**Longitudinal speed of sound, bulk modulus and mean nearest-neighbour distance of crystals that contain indium**

Below are the longitudinal speed of sound, bulk modulus and mean nearest-neighbour distance for 10 crystals that contain indium. I computed every value with r2SCAN in the unnamed code.

```
crystal            longitudinal speed of sound (km/s)  bulk modulus (GPa)  mean nearest-neighbour distance (Å)
AlInAu2O4 (R-3m)                                4.825                 162                                2.051
Ca2In2O5 (Pmm2)                                 5.527                  96                                2.078
In2Cu2SeS3 (C2)                                 4.580                  70                                2.368
Al5InP6 (Pmm2)                                  7.306                  87                                2.382
InCuSe2 (P-4m2)                                 4.045                  62                                2.473
AlIn3Sb3N (P3m1)                                3.625                  53                                2.536
AlInBSb3 (Imm2)                                 4.428                  60                                2.550
In4Se3S3 (R32)                                  4.363                  74                                2.636
In6Sb3As2P (P3m1)                               3.908                  50                                2.694
KInSe2 (R-3m)                                   3.845                  41                                2.918
```

The longitudinal speed of sound and the bulk modulus tend to rise together in this table, although a few rows break the pattern. Al5InP6 and AlInAu2O4 do not fit the trend: longitudinal speed of sound 7.306 km/s against 4.825 km/s, yet bulk modulus 87 GPa against 162 GPa, so the bulk modulus of Al5InP6 is lower. The bulk modulus of AlInAu2O4, 162 GPa, is the highest bulk modulus here, while that of KInSe2, 41 GPa, is the lowest bulk modulus. Mean bulk modulus: 54 GPa over the 3 crystals that contain antimony, 85 GPa over all others.